I ran PBEsol calculations in VASP 6.6.1 for 8 crystals of space group R3m that contain oxygen, and the table gives the volume per atom and density of states near the Fermi level that came out of them. The mean atomic mass is given by the formula and does not depend on the calculations.

| crystal | mean atomic mass (u) | volume per atom (Å³) | DOS within 0.2 eV of the Fermi level (states/eV per atom) |
|---|---|---|---|
| BaPbO3 | 78.5 | 15.7 | 0.4 |
| CoPdSeO | 65.1 | 13.7 | 0.7 |
| BaGeCO | 59.5 | 19.6 | 1.2 |
| GaInO2 | 54.1 | 16.0 | 0.1 |
| ScZnAuO4 | 53.0 | 12.6 | 0.3 |
| SrGeCO | 47.1 | 18.2 | 1.2 |
| Fe2BiPO6 | 44.8 | 12.0 | 0.4 |
| CaGeCO | 35.2 | 16.6 | 1.1 |

If I take the 3 crystals that contain germanium, their densities of states near the Fermi level average 1.2 states/eV per atom. For the rest of the table the average is 0.4 states/eV per atom. As a tendency, the density of states near the Fermi level and the volume per atom rise together in this table. The tendency does not hold for Fe2BiPO6 and GaInO2. The density of states near the Fermi level of Fe2BiPO6 is 0.4 states/eV per atom and that of GaInO2 is 0.1 states/eV per atom, but the volume per atom of Fe2BiPO6, 12.0 Å³, is smaller than the 16.0 Å³ of GaInO2.